### Crystals that contain gallium: bulk modulus and minimum optical phonon frequency

Calculated values of bulk modulus and minimum optical phonon frequency are reported here for 16 crystals that contain gallium. All calculations used LDA as implemented in CP2K.

| crystal | structure | bulk modulus (GPa) | min. optical phonon at Γ (cm⁻¹) |
|---|---|---|---|
| GaN | P-6m2 | 101.1 | -124.5 |
| Ga2SeS | P-6m2 | 35.1 | 16.4 |
| GaInS2 | P6_3mc | 36.6 | 20.2 |
| GaInBiP | Pmm2 | 56.1 | 32.0 |
| GaIn2Sb3 | I-4m2 | 48.9 | 38.7 |
| GaIn3Sb4 | P-43m | 48.5 | 39.0 |
| Ga3SbAsP | P3m1 | 69.3 | 44.7 |
| GaSb3As3P | Pmm2 | 54.0 | 50.6 |
| Sc2AlGaO6 | Cm | 171.8 | 51.2 |
| GaInSe2 | P4/mmm | 68.3 | 52.0 |
| GaInSbN | P3m1 | 77.7 | 52.7 |
| Ga2InAs2P | I-4m2 | 72.4 | 57.0 |
| GaInS2 | P4/mmm | 76.7 | 64.8 |
| GaInP2 | P-4m2 | 79.3 | 77.4 |
| ScGaN2 | P4/mmm | 221.6 | 109.6 |
| Al2GaInO6 | R3 | 218.7 | 163.8 |

The data show a tendency for minimum optical phonon frequency to increase with bulk modulus: entries with a higher bulk modulus mostly have a higher minimum optical phonon frequency. GaN and GaSb3As3P do not follow this tendency. GaN has the higher bulk modulus (101.1 GPa against 54.0 GPa), but its minimum optical phonon frequency is lower (-124.5 cm⁻¹ against 50.6 cm⁻¹). The comparison of Sc2AlGaO6 with GaInS2 (P4/mmm) runs against the tendency too: bulk modulus is 171.8 GPa for Sc2AlGaO6 and 76.7 GPa for GaInS2 (P4/mmm), so Sc2AlGaO6 has the higher bulk modulus, but minimum optical phonon frequency is 51.2 cm⁻¹ for Sc2AlGaO6 and 64.8 cm⁻¹ for GaInS2 (P4/mmm), which makes it lower for Sc2AlGaO6. The mean bulk modulus is 133.5 GPa among the 3 crystals that contain nitrogen and 79.7 GPa among the rest.

Where the phonon table gives a negative frequency, the frequency is imaginary, and the structure in this form is not stable.